We calculated volume per atom, density and formation energy for 15 crystals that contain niobium with LDA in GPAW, and the results are collected in the table below. Keep in mind that the mean atomic mass is taken from the formula rather than calculated.

| crystal | structure | volume per atom (Å³) | density (g/cm³) | formation energy (eV/atom) | mean atomic mass (u) |
|---|---|---|---|---|---|
| TiNbCo4 | F-43m | 11.7 | 8.92 | −0.33 | 63 |
| Nb4WSi | P4/mcc | 16.7 | 9.69 | −0.05 | 97 |
| TaNbN2 | P2/m | 10.2 | 12.24 | −1.38 | 75 |
| NbCu3Te4 | P-43m | 24.1 | 6.85 | −0.26 | 99 |
| NbRh3 | Cu3Au type | 14.0 | 11.94 | −0.56 | 100 |
| NbAlCuPt | F-43m | 14.4 | 10.88 | −0.43 | 95 |
| NbAlO4 | Cmmm | 10.0 | 5.08 | −3.17 | 31 |
| NbC | rock salt | 10.8 | 8.09 | −0.66 | 52 |
| KScNb2O6 | I-42m | 11.5 | 5.27 | −2.95 | 37 |
| NbCoIrRu | Pmmm | 13.2 | 13.97 | −0.35 | 111 |
| TiTaNbC3 | I4mm | 10.4 | 9.49 | −0.80 | 60 |
| Ta3NbC4 | Pm-3m | 10.7 | 13.22 | −0.69 | 85 |
| TaNbWC3 | P3m1 | 10.5 | 13.03 | −0.41 | 82 |
| HfNb3CN3 | Pm-3m | 10.6 | 10.03 | −1.43 | 64 |
| NbGe2B | P3m1 | 16.2 | 6.38 | 0.23 | 62 |

The volume per atom is largest for NbCu3Te4, at 24.1 Å³, and smallest for NbAlO4, at 10.0 Å³. In most cases a higher formation energy goes along with a larger volume per atom. TaNbWC3 goes against this: its formation energy is higher than that of KScNb2O6 (−0.41 eV/atom against −2.95 eV/atom), yet its volume per atom is smaller (10.5 Å³ against 11.5 Å³). The 5 crystals that contain carbon have a mean volume per atom of 10.6 Å³, against 14.2 Å³ for the rest. Expect the LDA densities to run slightly high, since volumes from LDA are usually slightly smaller than measured. Keep in mind that these calculations cannot show whether all of these crystals can be made. Some of them exist only on paper.